Here are 13 crystals that contain selenium. We calculated their band gap and effective hole mass with GLLB-SC, using GPAW 26.7.0. Before these runs, the structures had already been relaxed, using PBEsol. Don't count the mean atomic mass as a result. It comes from the formula alone.

| crystal | band gap (eV) | mean atomic mass (u) | hole mass (mₑ) |
|---|---|---|---|
| Be3CdSeS3 (P3m1) | 3.6 | 39.3 | 0.77 |
| SiSnSe2S2 (C2) | 3.0 | 61.5 | 0.73 |
| TiSn3Se2S6 (Cm) | 0.8 | 62.9 | 0.72 |
| Mg2TeSe (Cm) | 4.1 | 63.8 | 0.68 |
| Mg3CdSe3S (R3m) | 3.9 | 56.8 | 0.57 |
| BeCdSeS (R3m) | 3.4 | 58.1 | 0.45 |
| ZnCd3Se3S (Cm) | 1.6 | 83.9 | 0.33 |
| ZnCdSeS (R3m) | 2.3 | 72.2 | 0.32 |
| Cd3HgSeS3 (P3m1) | 1.3 | 89.1 | 0.31 |
| Zn2Cd2TeSeS2 (Fmm2) | 1.7 | 78.3 | 0.31 |
| ZnSe (zinc blende) | 2.4 | 72.2 | 0.27 |
| Zn2Cd4Te5Se (Pmm2) | 1.4 | 108.1 | 0.21 |
| ZnHgSeS (R3m) | 1.0 | 94.3 | 0.19 |

Which crystal has the largest band gap? That's Mg2TeSe, at 4.1 eV. The smallest belongs to TiSn3Se2S6, at 0.8 eV. Now compare the mean atomic mass with the band gap. A higher mean atomic mass mostly comes with a smaller band gap.

Here's an exception. The mean atomic mass of ZnCd3Se3S, 83.9 u, is higher than the 62.9 u of TiSn3Se2S6. Even so, the band gap of ZnCd3Se3S is larger: 1.6 eV, where TiSn3Se2S6 has 0.8 eV. Here's a pair worth a look. Mean atomic mass: 62.9 u for TiSn3Se2S6, 63.8 u for Mg2TeSe. Close. Band gap: 0.8 eV and 4.1 eV. Not close. There are 6 crystals here that contain zinc. On average their band gap is 1.7 eV, against 2.9 eV for the remaining ones.